For 11 point defects in crystals that contain niobium, the substitution energy, change in volume per atom and density of states near the Fermi level were calculated with r2SCAN, using the unnamed code. The values are collected below.

```
crystal	crystal structure	defect	substitution energy (eV)	change in volume (%)	DOS within 0.4 eV of the Fermi level (states/eV per atom)
NbRu3	Cu3Au type	Hf-doped, cell of 32 atoms	-0.21	0.54	1.08
NbSiC2	P3m1	Sc-doped, cell of 32 atoms	-0.11	0.62	0.30
Nb3Sn	Pm-3n	Ge-doped, cell of 32 atoms	-0.43	-1.06	1.07
Hf2Ta2NbC5	R3m	Zr-doped, cell of 30 atoms	-0.70	1.05	0.25
Nb3Au2	I4/mmm	Ag-doped, cell of 25 atoms	0.69	-0.03	0.62
TaNb2Co3	P4/mmm	W-doped, cell of 24 atoms	0.77	-0.68	0.50
TiTaNbC3	P3m1	Mo-doped, cell of 24 atoms	1.65	-0.66	0.33
Ta3NbO8	P4/mmm	In-doped, cell of 48 atoms	-0.27	10.63	0.31
Hf3NbC4	R-3m	S-doped, cell of 32 atoms	-0.28	2.36	0.21
Nb2WSi3C6	P3m1	Ge-doped, cell of 48 atoms	3.39	3.19	0.26
Nb4O5	P4_2/nmc	F-doped, cell of 36 atoms	-0.19	0.72	0.25
```

Sorting by density of states near the Fermi level roughly sorts by change in volume per atom as well, but in the opposite direction. This does not hold for In-doped Ta3NbO8 against F-doped Nb4O5. With 0.31 states/eV per atom its density of states near the Fermi level is higher than the 0.25 states/eV per atom of F-doped Nb4O5, but its change in volume per atom is larger: 10.63 % compared with 0.72 %. Hf-doped NbRu3 and W-doped TaNb2Co3 also go against the trend. Hf-doped NbRu3 has the higher density of states near the Fermi level (1.08 states/eV per atom against 0.50 states/eV per atom), yet its change in volume per atom is larger (0.54 % against -0.68 %).